For 11 crystals of space group R-3 that contain oxygen, the formation energy, mean nearest-neighbour distance and minimum direct gap were calculated with r2SCAN+rVV10 using the unnamed code, and the results are given below. Unlike the other columns, the mean atomic mass comes directly from the formula, not from the calculations.

```
crystal  formation energy (eV/atom)  mean nearest-neighbour distance (Å)  minimum direct gap (eV)  mean atomic mass (u)
CaPbO3                      -2.0235                                 2.18                    2.236                    59
CdSiO3                      -2.2783                                 1.86                    3.287                    38
MgSnO3                      -2.3785                                 2.03                    3.734                    38
CaGeO3                      -2.5204                                 1.96                    5.128                    32
CaSnO3                      -2.5554                                 2.10                    4.109                    41
LiNbO3                      -2.7997                                 1.93                    4.406                    30
HfZnO3                      -2.8712                                 2.03                    4.865                    58
ScInO3                      -2.8855                                 2.07                    4.107                    42
MgTiO3                      -3.2976                                 1.90                    4.080                    24
La2O3                       -3.6162                                 2.38                    4.156                    65
Sc2O3                       -3.8281                                 2.05                    4.698                    28
```

Of all entries, La2O3 has the largest mean nearest-neighbour distance, 2.38 Å, and CdSiO3 the smallest, 1.86 Å. As a tendency, the mean nearest-neighbour distance grows with the mean atomic mass across these crystals. The tendency does not hold for CdSiO3 and Sc2O3. With 38 u against 28 u, CdSiO3 leads in mean atomic mass, while its mean nearest-neighbour distance of 1.86 Å is smaller than the 2.05 Å of Sc2O3. Replacing one element by the next in its group raises the mean nearest-neighbour distance at each step: CaGeO3 1.96 Å, CaSnO3 2.10 Å, CaPbO3 2.18 Å.